The following table gives elastic constant C44, Drude plasma energy, transverse speed of sound and elastic constant C11 for each of 14 crystals that contain germanium, as calculated at the r2SCAN level in the unnamed code.

| crystal | C44 (GPa) | Drude plasma energy (eV) | transverse speed of sound (km/s) | C11 (GPa) |
|---|---|---|---|---|
| IrWGe2 (Heusler) | 37.0 | 5.66 | 2.01 | 384.4 |
| NaZnGe (P4/nmm) | 24.1 | 5.00 | 2.16 | 62.9 |
| PtWGe2 (Heusler) | 49.5 | 5.14 | 2.20 | 350.9 |
| SrPdGe3 (I4mm) | 38.6 | 5.25 | 2.25 | 116.9 |
| LaSi2Ge2 (P-3m1) | 61.9 | 5.42 | 2.38 | 97.0 |
| LaMg2Ge2 (P-3m1) | 33.3 | 4.21 | 2.57 | 95.4 |
| TiTaGe2 (R-3m) | 99.9 | 4.30 | 2.61 | 214.9 |
| W2SiGe (P-6m2) | 203.7 | 3.72 | 3.05 | 295.8 |
| Ru2SiGe (P4/mmm) | 70.9 | 5.88 | 3.22 | 487.4 |
| RuSiGe (P4/nmm) | 73.2 | 3.48 | 3.49 | 263.2 |
| WSiGe (P4/nmm) | 192.7 | 2.65 | 4.03 | 403.5 |
| Mo2GeC (P-6m2) | 196.6 | 4.09 | 4.13 | 401.2 |
| WMoSi2Ge2 (P4/mmm) | 190.4 | 2.44 | 4.35 | 393.0 |
| MoSiGe (P4/nmm) | 185.9 | 2.16 | 4.70 | 373.0 |

The highest Drude plasma energy in the table belongs to Ru2SiGe, at 5.88 eV, and the lowest to MoSiGe, at 2.16 eV. There is a general tendency for the Drude plasma energy to be lower in crystals whose transverse speed of sound is higher. Against this trend, Ru2SiGe has a higher transverse speed of sound than NaZnGe (3.22 km/s versus 2.16 km/s), and still the Drude plasma energy of Ru2SiGe is higher: 5.88 eV against 5.00 eV.